# Crystals of space group Cm that contain carbon: formation energy and volume per atom

LDA calculations in GPAW 26.7.0 gave the formation energy and volume per atom listed here for 11 crystals of space group Cm that contain carbon.

```
crystal  formation energy (eV/atom)  volume per atom (Å³)
Si7Ge8C                      0.1276                  19.5
Si3Ge6C                      0.2142                  19.1
Si10GeC                      0.1379                  18.0
SiGe3C                       0.3185                  17.0
SiGe6C3                      0.4461                  15.0
GeSnC2                       0.6007                  13.5
Ge3C2                        0.6046                  13.4
ZrSiC2                      −0.1171                  12.1
WMoC2S2                      0.2919                  11.8
NbSiC2                       0.0496                  11.1
GeSiC2                       0.0676                  10.9
```

The volume per atom says little about the formation energy in this set of crystals. At 0.6046 eV/atom, the formation energy of Ge3C2 is the highest in the table. At −0.1171 eV/atom, that of ZrSiC2 is the lowest. Mean formation energy: 0.1555 eV/atom for the 8 crystals that contain silicon, 0.4991 eV/atom for the others. The LDA densities are likely slightly too high, because LDA usually underestimates volumes a little.